Table of minimum direct gaps for crystals that contain cadmium

The minimum direct gaps shown here were obtained from LDA calculations in GPAW 26.7.0 for 17 crystals that contain cadmium. The crystal structures used here had been relaxed beforehand with PBEsol. The mean atomic mass in the table was not a result of the calculations but followed directly from the formula of each crystal.

```
crystal             mean atomic mass (u)  minimum direct gap (eV)
CdCN2 (I-42d)                         38                      2.7
AlInCdO4 (R3m)                        45                      1.1
SrCdS2O8 (Amm2)                       33                      3.2
Mg3CdSeS3 (P3m1)                      45                      1.9
CdSnO3 (R32)                          56                      0.6
Zn3CdTe4 (Cm)                        102                      0.8
MgZn2CdTe4 (Pm)                       97                      0.9
CdF2 (P3_121)                         50                      2.0
Mg3CdO4 (Amm2)                        31                      1.7
Na2CdSnSe3S (Cm)                      68                      0.8
Cd2PbS3 (I-4m2)                       88                      1.1
HfCdO3 (Cm)                           68                      2.2
Cd4Se3S (P-4m2)                       90                      0.5
MgCd2S3 (I-4m2)                       58                      1.5
HfCdSi2O7 (C2)                        42                      3.7
Cd4SiGeO8 (I-4)                       48                      1.3
MgZn2Cd3Te6 (P3m1)                   105                      0.7
```

Crystals with a higher mean atomic mass tended to have a smaller minimum direct gap. This did not hold for HfCdO3 and AlInCdO4. The mean atomic mass of HfCdO3 was higher, 68 u against 45 u, yet its minimum direct gap was larger, 2.2 eV against 1.1 eV.

These calculations did not show whether all of these crystals can actually be made, and some of them exist only on paper.